Results for crystals of space group Fm-3m: degree of spin polarisation near the Fermi level, density and net spin moment per atom

For each of 13 crystals of space group Fm-3m, the table gives the degree of spin polarisation near the Fermi level, density and net spin moment per atom as calculated with PBE in Quantum ESPRESSO.

```
crystal    degree of spin polarisation (%)  density (g/cm³)  net moment per atom (μB)
Ni7Pt                                78.70           10.859                     0.616
Sr2ZrFeO6                            99.98            5.566                     0.200
CoPb2TeO6                            97.81            8.727                     0.305
Ba2CoMoO6                           100.00            6.517                     0.300
SrCaRu2O6                             0.87            5.774                     0.356
FeNi6Pt                              70.22           10.687                     0.866
Ni3Au                                69.41           12.135                     0.387
Cs2TiAgF6                            96.58            4.778                     0.099
Sr2ZnReO6                            91.94            6.764                     0.100
AlFe3                                51.70            6.826                     1.518
Ni7Pd                                81.17            9.316                     0.617
Y2AlFeO6                            100.00            5.737                     0.100
Ni7Cu                                76.17            8.974                     0.495
```

The highest density in the table belongs to Ni3Au (12.135 g/cm³), the lowest to Cs2TiAgF6 (4.778 g/cm³). Crystals with a larger net spin moment per atom mostly have a higher density as well.

An exception to this is AlFe3. Its net spin moment per atom (1.518 μB) is larger than that of Ni3Au (0.387 μB), yet its density (6.826 g/cm³) is lower than the 12.135 g/cm³ of Ni3Au. The 5 crystals that contain nickel have a mean density of 10.394 g/cm³, the others a mean of 6.336 g/cm³.